# Crystals that contain nitrogen: band gaps

Below you'll find band gaps of 16 crystals that contain nitrogen, as calculated with DD-r2SCANH in VASP. Before these runs, all structures were relaxed with HSE06. Keep in mind that the mean atomic mass is simply worked out from the formula.

```
crystal	band gap (eV)	mean atomic mass (u)
PNO (I2_12_12_1)	8.59	20.3
SbNO (I2_12_12_1)	3.68	50.6
SrTaNO2 (P4mm)	3.11	62.9
AgTeCN (R3m)	3.59	65.4
Ga3BN4 (P-43m)	4.27	34.5
AgCSN (R3m)	4.70	41.5
Mg3PN (Pm-3m)	2.75	23.6
CaTaNO2 (P4mm)	4.01	53.4
NaN3 (R-3m)	7.86	16.3
Ag3Te2C3SN3 (Cm)	3.98	57.4
Mg3AsN (Pm-3m)	2.53	32.4
Sc2AlN3 (I4/mmm)	1.44	26.5
Ag3TeC3S2N3 (Cm)	4.34	49.4
Al3B3SbP2N3 (P31m)	1.46	28.3
GaB3N4 (P-43m)	5.70	19.8
Mg3SbN (Pm-3m)	1.51	41.7
```

Of all entries, PNO shows the largest band gap, 8.59 eV, and Sc2AlN3 the smallest, 1.44 eV. There's no obvious connection between band gap and mean atomic mass in these numbers. Mean band gap: 2.22 eV for the 3 crystals that contain antimony, 4.37 eV for all the others. In the series Mg3PN 2.75 eV, Mg3AsN 2.53 eV, Mg3SbN 1.51 eV, each step down the group decreases the band gap.